The maximum gap near the Fermi level and defect formation energy of point defects in crystals that contain aluminium

Calculations with r2SCAN, run in VASP, supply the maximum gap near the Fermi level and defect formation energy of the 11 point defects in crystals that contain aluminium in the table.

\begin{tabular}{lrrrr}
\hline
crystal & crystal structure & defect & max. gap near the Fermi level (eV) & defect formation energy (eV) \\
\hline
Al2GaInN4 & P-42m & Ga-on-In antisite, cell of 32 atoms & 2.5 & -1.468 \\
Al5GaAs3P3 & P3m1 & As-on-P antisite (site 3 of 3), cell of 48 atoms & 1.6 & 0.217 \\
AlPS4 & I-4 & Al-on-P antisite, cell of 30 atoms & 2.4 & 0.478 \\
Al2GaIn2P5 & R3m & In-on-Al antisite (site 1 of 2), cell of 30 atoms & 1.5 & 0.694 \\
Mg2AlIN2 & I-4m2 & Mg-on-Al antisite, cell of 30 atoms & 2.8 & 0.989 \\
AlGa3O6 & R3 & Ga-on-Al antisite, cell of 40 atoms & 4.1 & 3.242 \\
AlGaO3 & R3c & Ga-on-Al antisite, cell of 40 atoms & 4.7 & 3.295 \\
GaAlP2 & P3m1 & P-on-Al antisite, cell of 36 atoms & 0.6 & 3.432 \\
Sc5Al3N8 & P-6m2 & N vacancy (site 4 of 5), cell of 47 atoms & 1.3 & 4.039 \\
MgAlInO4 & Imma & Mg vacancy, cell of 27 atoms & 2.3 & 8.989 \\
Na3LiAl4O8 & C2 & Al vacancy (site 1 of 3), cell of 31 atoms & 3.6 & 12.966 \\
\hline
\end{tabular}

At the top of the range in maximum gap near the Fermi level stands the Ga-on-Al antisite in AlGaO3 with 4.7 eV. At the bottom stands the P-on-Al antisite in GaAlP2 with 0.6 eV. The maximum gap near the Fermi level and the defect formation energy show no clear relation in this table. The 4 crystals that contain oxygen have a mean maximum gap near the Fermi level of 3.7 eV, the others one of 1.8 eV.

All defects here are neutral. Their energies assume that atoms are exchanged with the pure elements.